# Calculated transverse speed of sound, Poisson's ratio, longitudinal speed of sound and maximum zone-centre phonon frequency without LO shift of crystals that contain silver

I computed the transverse speed of sound, Poisson's ratio, longitudinal speed of sound and maximum zone-centre phonon frequency without LO shift of 12 crystals that contain silver at the PET-OMAD-S level with UPET 0.3.1, and the table below summarizes the values.

```
crystal,transverse speed of sound (km/s),Poisson's ratio,longitudinal speed of sound (km/s),"max. phonon at Γ, no LO shift (cm⁻¹)"
LaAg2PS4 (C2/m),2.10,0.34,4.26,283.31
BaAgTeF (P4/nmm),1.52,0.34,3.11,225.66
Cu2AgSn (P2_1/m),1.77,0.37,3.89,193.41
SrAl2Ag2 (I4/mmm),2.01,0.34,4.05,309.76
Li4Ag2PbBi (R3m),1.43,0.34,2.94,309.75
AgMo3 (Cu3Au type),2.74,0.34,5.62,236.90
MgAgSb (half-Heusler),1.56,0.39,3.63,178.07
AgBr (rock salt),1.17,0.41,3.04,89.41
Ag2W3O9 (P-3m1),3.30,0.32,6.43,863.93
Ag2O (CdI2 type),1.85,0.38,4.20,304.47
AlAg8 (I4/mmm),1.96,0.35,4.06,198.38
Mg2AlAgTe4 (I-42m),1.79,0.34,3.61,302.37
```

There is a general tendency for the maximum zone-centre phonon frequency without LO shift to be lower when the Poisson's ratio is higher. The tendency does not hold for Ag2O and BaAgTeF. The Poisson's ratio of Ag2O is higher (0.38, against 0.34 for BaAgTeF). Its maximum zone-centre phonon frequency without LO shift is higher (304.47 cm⁻¹, against 225.66 cm⁻¹). Ag2W3O9 has the highest maximum zone-centre phonon frequency without LO shift in the table, at 863.93 cm⁻¹, while the lowest maximum zone-centre phonon frequency without LO shift, 89.41 cm⁻¹, belongs to AgBr.